Below are the effective hole mass and mean nearest-neighbour distance of 7 crystals of space group Cmcm. We calculated them with r2SCAN, using the unnamed plane-wave code. Bear in mind that the mean atomic mass is not a computed value. The formula fixes it.

```
crystal    mean atomic mass (u)  hole mass (mₑ)  mean nearest-neighbour distance (Å)
TlCdI3                    139.5           0.896                                3.098
BiSbSe4                   107.8           0.883                                2.530
BiPSe4                     92.6           0.900                                2.292
BiPS4                      61.4           1.250                                2.139
YIn2N3                     60.1           0.666                                2.192
Te6Br2O11                  58.0           1.111                                2.036
BiPO4                      50.7           0.715                                1.681
```

Knowing the mean atomic mass of a crystal here does not help to guess its effective hole mass. The largest effective hole mass belongs to BiPS4, with 1.250 mₑ. The smallest effective hole mass belongs to YIn2N3, with 0.666 mₑ.